Volume per atom, density and band gap of crystals of space group Imm2

For 12 crystals of space group Imm2, we calculated the volume per atom, density and band gap. The calculations used PBEsol+D3(BJ) and were carried out in SIESTA. The mean atomic mass is not a computed result. It follows directly from each formula.

```
crystal    volume per atom (Å³)  density (g/cm³)  mean atomic mass (u)  band gap (eV)
BaSi6N8                  11.843             3.91                 27.86            3.1
Zn3SeS2                  20.161             4.66                 56.54            2.0
Al2GaP3                  20.110             2.98                 36.10            1.4
Al2InP3                  21.649             3.35                 43.62            1.4
AlIn2As2P                25.096             4.82                 72.91            0.7
Al2BP3                   16.979             2.57                 26.28            0.7
Al7Sb4P3                 24.790             3.68                 54.92            0.6
Ga2InAs3                 24.214             5.48                 79.84            0.2
Ga7Sb4P3                 24.405             5.19                 76.29            0.2
AlIn4Sb5                 32.807             5.54                109.51            0.2
GaIn4As5                 26.769             5.61                 90.36            0.0
GaIn4Sb5                 32.762             5.77                113.78            0.0
```

The density and the mean atomic mass mostly move together. A higher density usually comes with a higher mean atomic mass. BaSi6N8 and Al2InP3 break the pattern. The density of BaSi6N8, 3.91 g/cm³, is higher than the 3.35 g/cm³ of Al2InP3. Even so, its mean atomic mass is lower: 27.86 u against 43.62 u. Heavier atoms alone do not make a crystal dense. In Al2InP3, each atom claims 21.649 Å³, against 11.843 Å³ in BaSi6N8. That extra space leaves Al2InP3 with the lower density. Density is mean atomic mass over volume per atom, and here the volume wins.